**Calculated density and lattice parameter a of crystals of space group P3m1 that contain platinum**

The values in the table below are the density and lattice parameter a of 6 crystals of space group P3m1 that contain platinum, calculated with optB88-vdW using SIESTA. Unlike the other columns, the mean atomic mass was not calculated but simply taken from the formula.

| crystal | density (g/cm³) | a (Å) | mean atomic mass (u) |
|---|---|---|---|
| PtTeSe | 9.3 | 3.958 | 133.9 |
| Pt3Te2Se4 | 9.1 | 3.899 | 128.5 |
| Pt2Te2SeS | 9.2 | 3.907 | 126.1 |
| CuAgPt | 13.3 | 2.789 | 122.2 |
| CoCuPt | 13.3 | 2.679 | 105.9 |
| PtSiSnC | 8.7 | 3.321 | 88.5 |

The mean atomic mass and the lattice parameter a broadly go together here, so that a higher mean atomic mass usually comes with a larger lattice parameter a. An example that does not follow the pattern is Pt3Te2Se4, whose mean atomic mass of 128.5 u exceeds the 126.1 u of Pt2Te2SeS, while the lattice parameter a of Pt3Te2Se4 (3.899 Å) is smaller than that of Pt2Te2SeS (3.907 Å). Averaged over the 3 crystals that contain selenium, the lattice parameter a is 3.921 Å, compared with 2.930 Å for the rest. PtTeSe comes out with the largest lattice parameter a in the table (3.958 Å), and CoCuPt with the smallest lattice parameter a (2.679 Å).